Calculated minimum direct gap, ionisation energy and electron affinity for sheets that contain sulfur

So what we're looking at is minimum direct gap, ionisation energy and electron affinity for 11 sheets that contain sulfur, all calculated with HSE03 in VASP. We took the structures as relaxed with PBE and then ran the calculations on them.

\begin{tabular}{lrrr}
\hline
crystal & minimum direct gap (eV) & ionisation energy (eV) & electron affinity (eV) \\
\hline
HfSnS4 & 1.629 & 7.1 & 6.16 \\
HfS2 & 2.802 & 6.9 & 4.96 \\
SnS2 & 2.454 & 7.3 & 5.10 \\
ZrTiSnS6 & 1.662 & 6.9 & 5.78 \\
Sb2S3 & 1.845 & 5.8 & 4.19 \\
HfSn2S6 & 2.135 & 7.2 & 5.53 \\
ZrSnS4 & 1.520 & 7.1 & 6.22 \\
ZrHfTiS6 & 1.866 & 6.7 & 5.24 \\
TiSn2S6 & 1.648 & 6.9 & 5.71 \\
TiSn3SeS7 & 1.084 & 7.0 & 5.87 \\
TiSnS4 & 1.353 & 6.9 & 6.29 \\
\hline
\end{tabular}

For minimum direct gap, the two ends are HfS2 at 2.802 eV and TiSn3SeS7 at 1.084 eV. A crystal with a larger electron affinity here usually has a smaller minimum direct gap, though it isn't a strict rule. Against the trend, SnS2 has a larger electron affinity than Sb2S3, 5.10 eV against 4.19 eV, and a minimum direct gap that is larger, 2.454 eV against 1.845 eV. Likewise for ZrSnS4 and TiSn3SeS7: ZrSnS4 comes with the larger electron affinity (6.22 eV versus 5.87 eV), and still the minimum direct gap of ZrSnS4 is larger than that of TiSn3SeS7, 1.520 eV as opposed to 1.084 eV. For the minimum direct gap, the 5 crystals that contain titanium give a mean of 1.523 eV, and all the others a mean of 2.064 eV.